**Calculated density and volume per atom of crystals with the hcp structure**

This table holds 7 crystals with the hcp structure. The density and volume per atom shown for each were calculated with LDA in the unnamed plane-wave code.

```
crystal  density (g/cm³)  volume per atom (Å³)
Mg                   1.9                  21.6
C                    2.6                   7.5
Ba                   4.3                  53.2
Cd                   9.3                  20.1
Ag                  11.2                  16.1
Hg                  15.1                  22.1
Re                  21.6                  14.3
```

Of all entries, Ba has the largest volume per atom, at 53.2 Å³, and C the smallest, at 7.5 Å³. Among these crystals, knowing the density tells me little about the volume per atom. Mean atomic mass in u, divided by volume per atom in Å³, and multiplied by 1.6605: that is the density in g/cm³. I expect the volumes from LDA to be slightly smaller than measured, and the densities therefore slightly too high.